For 14 crystals of space group P4/mmm that contain oxygen, the Debye temperature, mean nearest-neighbour distance and band gap were calculated with PBE using VASP. The results are given in the table.

| crystal | elastic Debye temperature (K) | mean nearest-neighbour distance (Å) | band gap (eV) |
|---|---|---|---|
| BaCdO2 | 307.6 | 2.6197 | 0.000 |
| WSnO4 | 500.9 | 2.1582 | 0.000 |
| CaSnSO2 | 461.1 | 2.3102 | 0.000 |
| Ba2ZrTaO6 | 475.4 | 2.2458 | 0.000 |
| La2AlRuO6 | 474.6 | 2.0790 | 0.000 |
| TiPbSO2 | 408.9 | 2.2510 | 0.263 |
| MgCdO2 | 485.2 | 2.2900 | 0.330 |
| KCuO | 327.2 | 2.1614 | 0.455 |
| NaLaSn2O6 | 489.0 | 2.1983 | 1.327 |
| MgZnO2 | 641.3 | 2.1450 | 1.433 |
| NaLaTi2O6 | 628.8 | 2.0978 | 1.935 |
| LaYAl2O6 | 707.1 | 2.0257 | 3.143 |
| Ba2SrHf3O9 | 482.1 | 2.2546 | 3.594 |
| Li6BrClO2 | 543.5 | 2.1201 | 4.609 |

For most pairs of crystals in the table, the one with the higher Debye temperature has the smaller mean nearest-neighbour distance. One deviation concerns MgCdO2 and KCuO: with 485.2 K against 327.2 K, MgCdO2 has the higher Debye temperature, yet its mean nearest-neighbour distance, 2.2900 Å, is larger than the 2.1614 Å of KCuO. Of the crystals in the table, LaYAl2O6 has the highest Debye temperature (707.1 K) and BaCdO2 the lowest Debye temperature (307.6 K). Band gaps calculated with PBE are usually smaller than measured values.